# Work function and surface energy for a set of films with (10-10) faces: calculated values

The following table contains 12 films with (10-10) faces. For each, the work function and surface energy were computed with PBE in VASP.

```
crystal,crystal structure,film,work function (eV),surface energy (J/m²)
InTe(10-10),NiAs type,15.0 Å,4.593,0.225
AlGa(10-10),R-3m,8.4 Å,4.046,0.577
CuAuGe2(10-10),P-3m1,13.7 Å,4.548,0.603
Ag(10-10),P6_3/mmc,7.6 Å,4.468,0.759
HfSi(10-10),NiAs type,6.5 Å,4.475,1.351
HfN(10-10),NiAs type,5.5 Å,3.832,1.945
TaMoN2(10-10),P-3m1,7.5 Å,4.359,2.006
HfNi2Sb(10-10),P6_3/mmc,3.7 Å,3.763,2.057
SiC(10-10),NiAs type,5.0 Å,5.795,2.587
ZrHf2CN2(10-10),P-3m1,5.6 Å,3.826,2.721
RhRu2(10-10),CdI2 type,11.7 Å,4.638,2.788
Ru(10-10),hcp,11.8 Å,4.795,2.968
```

For the crystals listed, the surface energy gives no reliable indication of the work function.